Table of volume per atom, minimum optical phonon frequency and density for crystals of two elements

The volume per atom, minimum optical phonon frequency and density in this table were calculated for 6 crystals of two elements with HISS. The calculations were run in the unnamed code. The mean atomic mass is taken from the formula of each crystal, not from the calculations.

```
crystal	structure	volume per atom (Å³)	min. optical phonon at Γ (cm⁻¹)	density (g/cm³)	mean atomic mass (u)
TiSe2	P4_2/mnm	22.4	22.4	5.091	68.60
Ag3P	ReO3 type	27.7	-37.2	5.305	88.65
NbRh3	Cu3Au type	14.1	155.2	11.836	100.41
PtRu2	Immm	13.7	133.4	16.064	132.41
MnO	wurtzite	13.6	109.7	4.328	35.47
Na3N	ReO3 type	25.7	106.6	1.338	20.74
```

As a rule, though with some exceptions, the crystals with the larger volumes per atom have the lower minimum optical phonon frequencies. For NbRh3 (volume per atom 14.1 Å³, minimum optical phonon frequency 155.2 cm⁻¹) and MnO (volume per atom 13.6 Å³, minimum optical phonon frequency 109.7 cm⁻¹), the tendency fails: the larger volume per atom belongs to NbRh3, yet its minimum optical phonon frequency is higher.

Following the usual convention, an imaginary phonon frequency is reported here with a negative sign. A structure with such a frequency is not stable in the form used for the calculation.